## Films that contain aluminium, computed net spin moment per atom and work function

This table covers 7 films that contain aluminium. The columns give net spin moment per atom and work function, calculated with PBE in Quantum ESPRESSO.

```
crystal            crystal structure                     film  net moment per atom (μB)  work function (eV)
AlFeRh2(110)                       –   8 Å, Fe at the surface                       1.0               4.829
MnAlNi(11-20)               P6_3/mmc                    4.1 Å                       1.2               4.642
MnAlGe(100)                        –  10 Å, Mn at the surface                       0.8               4.589
VAlCoCu(110)                    P4mm                    3.9 Å                       0.0               4.558
Mn3Cr2Al5Ge5(100)                  –  10 Å, Cr at the surface                       0.8               4.454
Ti4AlGaSi2(010)                    –  10 Å, Al at the surface                       0.2               4.258
Zr2Al3Co3(100)                     –   8 Å, Co at the surface                       0.0               3.942
```

AlFeRh2(110) has the largest work function in the table, 4.829 eV. The smallest work function belongs to Zr2Al3Co3(100), with 3.942 eV. A larger work function mostly goes with a larger net spin moment per atom. VAlCoCu(110) does not follow this. Its work function is larger than that of Ti4AlGaSi2(010), 4.558 eV against 4.258 eV. Yet its net spin moment per atom is smaller: 0.0 μB against 0.2 μB.